This table covers 8 point defects in crystals that contain gallium. For each, it gives the change in volume per atom and distance to the site's neighbours, calculated with PBEsol in VASP.

| crystal | crystal structure | defect | change in volume (%) | mean distance to neighbours (Å) |
|---|---|---|---|---|
| Al3Ga2InN6 | P3m1 | 25% Si | 1.9 | 1.8463 |
| Ga6AsP5 | P3m1 | Se-doped, cell of 36 atoms | 1.4 | 2.5324 |
| Sc3GaInN5 | Cm | Mg-doped, cell of 30 atoms | -0.5 | 2.2450 |
| MgScGaO4 | R3m | Li-doped, cell of 28 atoms | -0.3 | 1.9831 |
| Ga4As3P | R3m | 6.25% Zn | -0.3 | 2.4070 |
| CaGa | Cmcm | 8.33% Sn | 2.1 | 2.7934 |
| GaAgTe2 | I-42d | Zn-doped, cell of 32 atoms | 0.4 | 2.6620 |
| Al7GaN8 | Pm | 12.5% C | 2.2 | 1.9911 |

- The distance to the site's neighbours ranges from 1.8463 Å for Al3Ga2InN6 with 25% Si to 2.7934 Å for CaGa with 8.33% Sn.
- No clear trend connects the distance to the site's neighbours with the change in volume per atom in this set.
- On average, the distance to the site's neighbours is 2.0275 Å for the 3 crystals that contain nitrogen. For the rest, it is 2.4756 Å.